**Band gap, volume per atom and density of crystals that contain oxygen**

Using optB88-vdW in CP2K, we calculated the band gap, volume per atom and density of 14 crystals that contain oxygen, and the results are listed below. The column for mean atomic mass is taken from the formula of each crystal, not from the calculations.

```
crystal            structure  band gap (eV)  volume per atom (Å³)  density (g/cm³)  mean atomic mass (u)
SrNbO3      cubic perovskite          0.000                  13.5              5.6                    46
W2O5                    Cmmm          0.000                  12.9              8.2                    64
CoPtO2                  R-3m          0.000                  10.6             11.3                    72
PtSO                  P4/nmm          0.000                  13.2             10.2                    81
WMoO6                 P4/mmm          0.000                  13.8              5.6                    47
PbTiO3              P6_3/mmc          1.947                  13.0              7.7                    61
Sr2TiO4               I4/mmm          1.952                  13.9              4.9                    41
MoO3                    Ama2          2.104                  15.4              3.9                    36
LaCO                    C2/m          2.963                  17.3              5.3                    56
BaSrZrHfO6              Pmmm          3.361                  14.6              6.7                    59
BaCaZrHfO6             F-43m          3.487                  14.4              6.3                    54
TiSi2O6                 C222          4.094                  15.7              2.3                    22
ZrHfO4                 P-4m2          4.249                  11.2              8.3                    56
SiO2                   Fd-3m          6.181                  17.2              1.9                    20
```

In most cases, the crystals with a higher density show a smaller volume per atom. Exceptions exist. For BaSrZrHfO6, the density is 6.7 g/cm³ and the volume per atom 14.6 Å³, for SrNbO3 they are 5.6 g/cm³ and 13.5 Å³, so the density of BaSrZrHfO6 is higher while its volume per atom is larger. Although the atoms of BaSrZrHfO6 take up more space than those of SrNbO3, BaSrZrHfO6 is denser. This comes down to mass alone: a mean atomic mass of 59 u against 46 u. Density is mean atomic mass divided by volume per atom, and here the mass difference wins. Another pair that does not follow the trend is PtSO and W2O5. The higher density belongs to PtSO, 10.2 g/cm³ against 8.2 g/cm³, but PtSO has the larger volume per atom, 13.2 Å³ against 12.9 Å³. Why is PtSO denser than W2O5 when its volume per atom is larger? Its mean atomic mass is 81 u, while that of W2O5 is 64 u. With density equal to mean atomic mass over volume per atom, the heavier atoms outweigh the extra volume. The table spans volume per atom values from 10.6 Å³ for CoPtO2 up to 17.3 Å³ for LaCO.